## Calculated band gap and refractive index of crystals that contain sulfur

The table lists the band gap and refractive index of 19 crystals that contain sulfur, calculated with r2SCAN in the unnamed plane-wave code.

```
crystal            band gap (eV)  long-wavelength refractive index
Na2LiTaSe3S (Cm)            3.06                             1.613
Ag2H6SeSO10 (P1)            2.27                             1.636
KNa2SbS4 (I-42m)            2.50                             2.012
La2C2SO (Cm)                2.47                             2.196
BeS (zinc blende)           3.59                             2.223
LiCdAgSiS4 (I-4)            2.16                             2.254
GeSnS4 (I-4)                2.59                             2.280
Mg3SeS2 (Cmcm)              3.73                             2.285
Zn2AlAgS3O (Cm)             1.59                             2.303
MgS2 (R-3m)                 1.36                             2.320
YAuSO (R3m)                 1.82                             2.384
Zr2AsP3S12 (Pm)             1.70                             2.402
LaCS (C2/m)                 2.01                             2.422
AlCuS2 (I-42d)              2.28                             2.449
TaCu3SeS3 (R3m)             1.99                             2.455
Al2Cu2S3O (Pm)              1.07                             2.599
CuAg2PS4 (I-4)              1.51                             2.711
ScGaCu2S4 (I-42m)           1.26                             2.714
AuBS2 (I-42d)               1.78                             3.043
```

A larger band gap mostly goes with a lower refractive index. Mg3SeS2 departs from this trend: its band gap of 3.73 eV exceeds the 2.27 eV of Ag2H6SeSO10, yet its refractive index of 2.285 is higher than the 1.636 of Ag2H6SeSO10. The comparison of AlCuS2 with Zn2AlAgS3O shows the same kind of deviation, as AlCuS2 has a larger band gap, 2.28 eV compared with 1.59 eV, and nevertheless a higher refractive index, 2.449 compared with 2.303. The mean refractive index is 1.997 among the 4 crystals that contain selenium and 2.421 among the others. At the extremes of refractive index lie AuBS2, with 3.043, and Na2LiTaSe3S, with 1.613. A nearly equal band gap does not imply a similar refractive index: Ag2H6SeSO10 and AlCuS2 show 2.27 eV and 2.28 eV, but 1.636 and 2.449.